## Computed formation energy, minimum direct gap and effective electron mass in crystals of space group Pmm2

The table below lists the formation energy, minimum direct gap and effective electron mass of 11 crystals of space group Pmm2. I calculated all values with PBE in VASP 6.6.1.

| crystal | formation energy (eV/atom) | minimum direct gap (eV) | electron mass (mₑ) |
|---|---|---|---|
| Ba3HfTi2O9 | -3.1845 | 2.546 | 0.80 |
| W3SeO12 | -1.6054 | 0.899 | 0.70 |
| BaCaZr2O6 | -3.2632 | 3.549 | 0.68 |
| NbPb2BiO6 | -1.6747 | 1.927 | 0.57 |
| Hf3GeO8 | -2.9479 | 1.980 | 0.46 |
| Zr2HfGeO8 | -2.8596 | 1.002 | 0.36 |
| Sr2ZrSnO6 | -2.7362 | 2.733 | 0.31 |
| B4SbAs2P | 0.0346 | 0.798 | 0.30 |
| SrCaSn2O6 | -2.1352 | 1.853 | 0.20 |
| Mg3HgSe2S2 | -1.0292 | 1.328 | 0.20 |
| Pb2SeS | -0.5460 | 0.475 | 0.13 |

No crystal in the table has a formation energy above that of B4SbAs2P (0.0346 eV/atom) or below that of BaCaZr2O6 (-3.2632 eV/atom). In most cases, the crystals whose formation energy is higher are those whose minimum direct gap is smaller. Not every pair fits. The minimum direct gap of NbPb2BiO6 is larger than that of Zr2HfGeO8 (1.927 eV against 1.002 eV), although the formation energy of NbPb2BiO6 is higher (-1.6747 eV/atom against -2.8596 eV/atom).